# Band gaps: results for crystals with the half-Heusler structure

Here are the calculated band gaps of 6 crystals with the half-Heusler structure. Method: PBE+D3(BJ), run in GPAW. The relaxed structures come from PBEsol. The mean atomic mass was not computed. It is taken from each formula.

```
crystal  mean atomic mass (u)  band gap (eV)
CsKS                    68.02          2.143
BeAlB                   15.60          0.000
LiZnAs                  49.08          0.801
MgAgSb                  84.64          0.000
LiZnP                   34.43          1.323
ZnCuAs                  67.95          0.000
```

Knowing the mean atomic mass of a crystal here does not tell much about its band gap. CsKS and ZnCuAs have nearly the same mean atomic mass (68.02 u and 67.95 u). Their band gap differs clearly: 2.143 eV against 0.000 eV.

The band gaps here come from PBE+D3(BJ). They are usually smaller than measured values.